The table below lists the change in volume per atom and maximum gap near the Fermi level of 6 point defects in crystals that contain arsenic, calculated with PBEsol in VASP.

| crystal | crystal structure | defect | change in volume (%) | max. gap near the Fermi level (eV) |
|---|---|---|---|---|
| Ga3In4AsP6 | Cm | 25% Pb | 3.1 | 0.247 |
| Al2Ga4AsP5 | Cm | 12.5% Sn | 2.4 | 0.867 |
| Al2AsP | P-4m2 | Sn-doped, cell of 32 atoms | 2.4 | 0.588 |
| Al4GaAs5 | Cm | 12.5% Cd | 1.7 | 1.147 |
| Al2SbAs | Pmn2_1 | Si-doped, cell of 32 atoms | −0.1 | 0.742 |
| AlAs | zinc blende | C-doped, cell of 32 atoms | −4.1 | 1.145 |

Among these crystals, Al4GaAs5 with 12.5% Cd has the largest maximum gap near the Fermi level, at 1.147 eV, and Ga3In4AsP6 with 25% Pb the smallest, at 0.247 eV. For most pairs of crystals, the one with the larger change in volume per atom has the smaller maximum gap near the Fermi level. One counterexample is Al2Ga4AsP5 with 12.5% Sn, whose change in volume per atom of 2.4 % is larger than that of Si-doped Al2SbAs (−0.1 %). Its maximum gap near the Fermi level of 0.867 eV is nevertheless larger than the 0.742 eV found for Si-doped Al2SbAs. Averaged over the 3 crystals that contain phosphorus, the maximum gap near the Fermi level is 0.567 eV. For the remaining crystals the mean is 1.011 eV.